### Maximum atomic spin moment and maximum gap near the Fermi level in a set of point defects in crystals that contain sodium

Calculations with LAK, performed in VASP 6.6.1, provide the maximum atomic spin moment and maximum gap near the Fermi level of the 11 point defects in crystals that contain sodium tabulated below. Prior to these calculations, the structures had been relaxed with r2SCAN.

```
crystal   crystal structure                             defect  max. spin moment of an atom (μB)  max. gap near the Fermi level (eV)
NaReO4               I4_1/a       Na vacancy, cell of 23 atoms                              0.10                               3.876
Na3SbO4                P2/c                            12.5% N                              0.61                               1.715
Na4HgP2                R-3m         Sn-doped, cell of 28 atoms                              0.28                               0.505
K2NaAlF6              Fm-3m        K vacancy, cell of 39 atoms                              0.04                               8.045
NaCl              rock salt  Cl interstitial, cell of 33 atoms                              0.39                               3.619
NaIO4                I4_1/a          N-doped, cell of 24 atoms                              0.62                               1.758
NaSnP                P6_3mc   P interstitial, cell of 25 atoms                              0.19                               0.695
Na3ClO                Pm-3m         Pb-doped, cell of 40 atoms                              0.27                               1.465
NaSbO2                 C2/c       Sb vacancy, cell of 31 atoms                              0.09                               2.475
NaHS                 P2_1/m   H interstitial, cell of 37 atoms                              0.31                               2.293
Na2MoO4              spinel          F-doped, cell of 28 atoms                              0.72                               3.002
```

The crystals the K vacancy in K2NaAlF6 and Sn-doped Na4HgP2 mark the two ends of the range in maximum gap near the Fermi level, with 8.045 eV and 0.505 eV, respectively. Within this set, the maximum atomic spin moment shows no evident dependence on the maximum gap near the Fermi level.